## Calculated formation energies for crystals of space group Pm that contain silicon

This table covers 18 crystals of space group Pm that contain silicon. Its columns hold the formation energies, which we obtain from PBE calculations in GPAW. The column of mean atomic mass needs no calculation. We read it off the formula.

```
crystal       formation energy (eV/atom)  mean atomic mass (u)
Ti3Si3N8                         −1.0690                  24.3
ZrTi3Si4                         −0.7923                  43.4
ZrTiSiGe                         −0.7557                  60.0
Co2PtIrSi4                       −0.6005                  77.2
Pd2Ru2Si3Ge                      −0.5328                  71.5
Ni3PtSi4                         −0.5288                  60.4
Co3Ni5Si8                        −0.5153                  43.4
Ni3IrSi3Ge                       −0.4863                  65.6
Ni3RuSi3Ge                       −0.4724                  54.3
NiRuSiGe                         −0.4156                  65.1
TaSi5C6                          −0.0451                  32.8
SiGe                              0.0221                  50.4
Si8Ge6Sn3Pb3                      0.2123                  81.9
Si5GeSnC5                         0.2481                  32.7
Si3Ge2C                           0.3107                  40.3
Si3GeSnC3                         0.3252                  39.0
Si5Sn2C                           0.3284                  48.7
Si3Pb5C4                          0.8139                  97.4
```

The formation energy ranges from −1.0690 eV/atom for Ti3Si3N8 to 0.8139 eV/atom for Si3Pb5C4. The mean atomic mass does not follow the formation energy in any clear way across these crystals. Splitting the table, we find a mean formation energy of 0.3302 eV/atom among the 6 crystals that contain carbon and −0.4945 eV/atom among the remaining ones.